### Crystals of space group R3m compared by density and volume per atom

Below are calculated values of density and volume per atom for 6 crystals of space group R3m. The calculations used PBE+D4 in VASP. Mean atomic masses are taken from the formulas.

| crystal | mean atomic mass (u) | density (g/cm³) | volume per atom (Å³) |
|---|---|---|---|
| InSe | 96.9 | 5.50 | 29.26 |
| WF | 101.4 | 11.65 | 14.45 |
| WS2 | 82.7 | 7.85 | 17.48 |
| SrCl2 | 52.8 | 2.79 | 31.41 |
| MoS2 | 53.4 | 5.10 | 17.37 |
| CsMgBiO3 | 69.0 | 4.98 | 23.02 |

Of all entries, SrCl2 shows the largest volume per atom (31.41 Å³). The smallest volume per atom belongs to WF (14.45 Å³). The density tends to fall as the volume per atom rises. Some crystals do not follow this. InSe has a larger volume per atom than MoS2, at 29.26 Å³ against 17.37 Å³. Yet its density is higher, at 5.50 g/cm³ against 5.10 g/cm³. Heavier atoms explain why InSe is denser than MoS2. The mean atomic mass is 96.9 u for InSe and 53.4 u for MoS2. This difference outweighs the larger volume per atom of InSe. Density depends on nothing but these two quantities.